Here we have 10 crystals of space group R3. Their density and volume per atom were computed with CHGNet 0.3.0, using the chgnet package. The formula alone gives the mean atomic mass, so that column does not depend on the calculations.

```json
[
  {"crystal": "ScFe3O6", "density (g/cm³)": 4.7, "mean atomic mass (u)": 31, "volume per atom (Å³)": 10.990},
  {"crystal": "WSi3Pb3O12", "density (g/cm³)": 5.5, "mean atomic mass (u)": 57, "volume per atom (Å³)": 17.147},
  {"crystal": "WSn3Pb3O12", "density (g/cm³)": 8.2, "mean atomic mass (u)": 71, "volume per atom (Å³)": 14.397},
  {"crystal": "Cr3NiO6", "density (g/cm³)": 5.1, "mean atomic mass (u)": 31, "volume per atom (Å³)": 10.097},
  {"crystal": "WGe3Pb3O12", "density (g/cm³)": 5.9, "mean atomic mass (u)": 64, "volume per atom (Å³)": 18.127},
  {"crystal": "MnCoSn2O6", "density (g/cm³)": 6.2, "mean atomic mass (u)": 45, "volume per atom (Å³)": 12.003},
  {"crystal": "Na2TaNbO6", "density (g/cm³)": 5.6, "mean atomic mass (u)": 42, "volume per atom (Å³)": 12.403},
  {"crystal": "AlGa3O6", "density (g/cm³)": 5.7, "mean atomic mass (u)": 33, "volume per atom (Å³)": 9.685},
  {"crystal": "AlGaIn2Se6", "density (g/cm³)": 5.5, "mean atomic mass (u)": 80, "volume per atom (Å³)": 24.107},
  {"crystal": "Fe3TeO6", "density (g/cm³)": 5.5, "mean atomic mass (u)": 39, "volume per atom (Å³)": 11.772}
]
```

The volume per atom and the mean atomic mass move in the same direction for most of these crystals, with a larger volume per atom generally meaning a higher mean atomic mass. The tendency does not hold for ScFe3O6 and AlGa3O6. The volume per atom is 10.990 Å³ for ScFe3O6 and 9.685 Å³ for AlGa3O6, while the mean atomic mass is 31 u and 33 u respectively, so the mean atomic mass of ScFe3O6 is lower. Look at WSi3Pb3O12 17.147 Å³, WGe3Pb3O12 18.127 Å³, WSn3Pb3O12 14.397 Å³: a single element moves down its group, yet the volume per atom follows no steady trend.

Not every crystal in this list is known to be makeable, and some exist only on paper. Calculations of this kind cannot settle that.